**Densities computed for crystals of space group P-3m1 that contain selenium**

What follows is a table of densities for 12 crystals of space group P-3m1 that contain selenium, computed with PBEsol in GPAW. I should add that the mean atomic mass was not calculated in the runs. You get it from the formula alone.

<table>
<tr><th>crystal</th><th>density (g/cm³)</th><th>mean atomic mass (u)</th></tr>
<tr><td>ZnPb2TeSe2</td><td>8.11</td><td>127.55</td></tr>
<tr><td>Cd3SeO2</td><td>7.91</td><td>74.70</td></tr>
<tr><td>ZnCd2TeSe2</td><td>7.14</td><td>95.96</td></tr>
<tr><td>Zr4SeC2S</td><td>6.72</td><td>62.49</td></tr>
<tr><td>Sb3Se2S</td><td>6.42</td><td>92.55</td></tr>
<tr><td>MnZnSe2</td><td>6.19</td><td>69.56</td></tr>
<tr><td>Ba3SeO2</td><td>5.78</td><td>87.16</td></tr>
<tr><td>KLiNb2Se4</td><td>5.73</td><td>68.47</td></tr>
<tr><td>CaCu2Se2</td><td>5.68</td><td>65.02</td></tr>
<tr><td>Sr3SeO2</td><td>5.01</td><td>62.30</td></tr>
<tr><td>Mg3SeO2</td><td>4.00</td><td>30.65</td></tr>
<tr><td>Ca3SeO2</td><td>3.76</td><td>38.53</td></tr>
</table>

There is a tendency for a higher density to go with a higher mean atomic mass. It is a tendency, not a strict rule. An example that does not fit is Zr4SeC2S, whose density of 6.72 g/cm³ is higher than the 5.78 g/cm³ of Ba3SeO2, while its mean atomic mass, at 62.49 u, is lower than the 87.16 u of Ba3SeO2. It may look odd that Ba3SeO2 is less dense than Zr4SeC2S when its atoms are heavier. The explanation is that they take up more room, 25.056 Å³ per atom against 15.439 Å³. Density is mean atomic mass over volume per atom, so the extra volume more than makes up for the extra mass. Another pair that does not fit is Cd3SeO2 and Sb3Se2S. Although Cd3SeO2 has the higher density, at 7.91 g/cm³ versus 6.42 g/cm³, its mean atomic mass is lower: 74.70 u against 92.55 u for Sb3Se2S. Although the atoms of Sb3Se2S are heavier than those of Cd3SeO2, Sb3Se2S is less dense. Each atom takes up more room, 23.921 Å³ against 15.687 Å³, and because density is mean atomic mass divided by volume per atom, that difference outweighs the larger mass. If you separate out the 3 crystals that contain zinc, their mean density is 7.15 g/cm³, compared with 5.67 g/cm³ for the rest.